On the formation energy, minimum direct gap, effective electron mass and mean nearest-neighbour distance of crystals that contain germanium

For 9 crystals that contain germanium, the formation energy, minimum direct gap, effective electron mass and mean nearest-neighbour distance were calculated in VASP 6.6.1 with r2SCAN, and the table collects the results.

| crystal | formation energy (eV/atom) | minimum direct gap (eV) | electron mass (mₑ) | mean nearest-neighbour distance (Å) |
|---|---|---|---|---|
| Ge2Sb2Te3S2 (Cm) | -0.06 | 0.43 | 0.125 | 2.601 |
| KGeAsO (R3m) | -0.46 | 1.08 | 0.415 | 2.098 |
| Ge2O3 (P2_1/c) | -1.48 | 2.28 | 0.879 | 1.900 |
| Si2GePbO8 (C2) | -2.10 | 2.49 | 0.817 | 1.672 |
| ZrGeO4 (P2_1/c) | -2.72 | 3.17 | 0.800 | 1.921 |
| ZnCdSiGeO6 (R3) | -2.00 | 3.36 | 0.278 | 1.867 |
| ZrGeO4 (P2_1) | -2.71 | 3.94 | 0.578 | 1.906 |
| Sc4GeO8 (C2/m) | -3.31 | 4.13 | 0.891 | 1.972 |
| BaSrZrGeO6 (F-43m) | -3.08 | 4.70 | 1.013 | 2.119 |

A higher formation energy tended to go with a smaller minimum direct gap. ZnCdSiGeO6 and Si2GePbO8 went against this. ZnCdSiGeO6 had the higher formation energy, -2.00 eV/atom against -2.10 eV/atom, but its minimum direct gap, 3.36 eV, was larger than the 2.49 eV of Si2GePbO8. Averaged over the 3 crystals that contain zirconium, the formation energy was -2.84 eV/atom, compared with -1.57 eV/atom for the others.